Density and density of states near the Fermi level of crystals of four elements

We calculate the density and density of states near the Fermi level of 19 crystals of four elements. We use PBE and run the calculations in the unnamed plane-wave code. The table below shows the results.

| crystal | structure | density (g/cm³) | DOS within 0.2 eV of the Fermi level (states/eV per atom) |
|---|---|---|---|
| W2MoSi4Ge2 | Imm2 | 9.356 | 0.1 |
| AlGaAsN | P3m1 | 4.515 | 0.1 |
| YTiAl2O6 | P4/mmm | 4.810 | 0.2 |
| Ba2VSbO6 | P4/mmm | 6.536 | 0.3 |
| NbWSi2Ge2 | Amm2 | 8.783 | 0.3 |
| Ta2CrWN2 | P4mm | 14.585 | 0.3 |
| HfTiSi2Ge2 | F222 | 7.322 | 0.4 |
| Sr2HfFeO6 | Fm-3m | 6.781 | 0.4 |
| ZrTiCrN3 | I4mm | 6.187 | 0.4 |
| Mg2CuGeO4 | R3m | 4.891 | 0.4 |
| YPt2PbP | P4/nmm | 11.491 | 0.4 |
| HfVCN | R3m | 10.066 | 0.5 |
| Zr2Nb2Si3Ge | Pm | 6.446 | 0.5 |
| ZrTa2CrW2 | C2/m | 13.841 | 0.5 |
| Al2Ga2CoAu | R-3m | 7.236 | 0.5 |
| Li2MnCoP2 | P-4m2 | 3.899 | 0.5 |
| HfTiTaO6 | Imm2 | 8.943 | 0.6 |
| La3Ti3Al2C2 | P4mm | 5.196 | 0.8 |
| RbKDy2S4 | C2/m | 4.427 | 1.2 |

In this table the density of states near the Fermi level and the density show no clear relation. The density of Ta2CrWN2 is 14.585 g/cm³. This is the highest value here. The lowest value belongs to Li2MnCoP2, at 3.899 g/cm³. The 3 crystals that contain tantalum have a mean density of 12.456 g/cm³. The others have a mean of 6.746 g/cm³.